Crystals of space group P31m, computed band gaps

For 16 crystals of space group P31m, the band gaps were calculated in VASP with LAK. The results are tabulated here. All structures had been relaxed with PBEsol prior to the calculations. Mean atomic mass is taken from the formula, not from the calculations.

```
crystal         mean atomic mass (u)  band gap (eV)
Mg5ZnO6                           24            3.8
Al5GaN6                           24            4.9
Sc2Al3InN6                        31            3.5
ScAl3In2N6                        37            2.9
Si3Ge2PbC6                        42            2.3
Al6SbAs3P2                        48            2.3
Si3GePb2C6                        54            1.8
ZnCd5O6                           60            0.4
GaIn5N6                           61            0.7
Ge18SnC5                          62            0.0
Fe2Co3Ni3Pd                       63            0.0
Sr3Al6In2CdSb3                    75            0.0
Cu6I3Br2F                         78            0.6
Cd6Te3SeS2                       100            0.8
Cd6Te3Se2S                       104            0.9
Pt6Si2Ge                         144            0.0
```

In most cases, the mean atomic mass is lower where the band gap is larger. One case against the trend: for Cd6Te3Se2S the band gap is 0.9 eV and the mean atomic mass is 104 u, for Ge18SnC5 the band gap is 0.0 eV and the mean atomic mass is 62 u. The larger band gap here comes with the higher mean atomic mass. Cd6Te3SeS2 and ZnCd5O6 also go against the tendency. The band gap of Cd6Te3SeS2 is larger (0.8 eV vs. 0.4 eV), but its mean atomic mass (100 u) is higher than that of ZnCd5O6 (60 u). Mean band gap: 3.0 eV for the 4 crystals that contain nitrogen, 1.1 eV for the rest.